All values in the table are calculated results: the minimum direct gap, formation energy, mean nearest-neighbour distance and density of 7 crystals of space group Pm, obtained with PBEsol in VASP.

| crystal | minimum direct gap (eV) | formation energy (eV/atom) | mean nearest-neighbour distance (Å) | density (g/cm³) |
|---|---|---|---|---|
| Mg3Cd3Te4S2 | 0.777 | −0.69 | 2.63 | 4.52 |
| ZnBe3SeO3 | 0.322 | −1.84 | 1.73 | 4.20 |
| ZrHfTi2Se8 | 0.157 | −1.14 | 2.60 | 6.54 |
| CdPbS2O6 | 3.188 | −1.30 | 1.73 | 5.92 |
| MgScGaSnN4 | 1.220 | −0.77 | 2.01 | 4.88 |
| Be3CdO4 | 1.705 | −2.18 | 1.66 | 4.46 |
| CdCu4HgSi2Se8 | 0.152 | −0.32 | 2.37 | 5.90 |

Most of the time, the crystals whose formation energy is higher are also the ones whose mean nearest-neighbour distance is larger. This does not hold for MgScGaSnN4 and ZrHfTi2Se8, though: the formation energy of MgScGaSnN4 is higher (−0.77 eV/atom compared with −1.14 eV/atom), yet its mean nearest-neighbour distance is smaller than that of ZrHfTi2Se8 (2.01 Å compared with 2.60 Å). The mean nearest-neighbour distance ranges from 1.66 Å for Be3CdO4 up to 2.63 Å for Mg3Cd3Te4S2.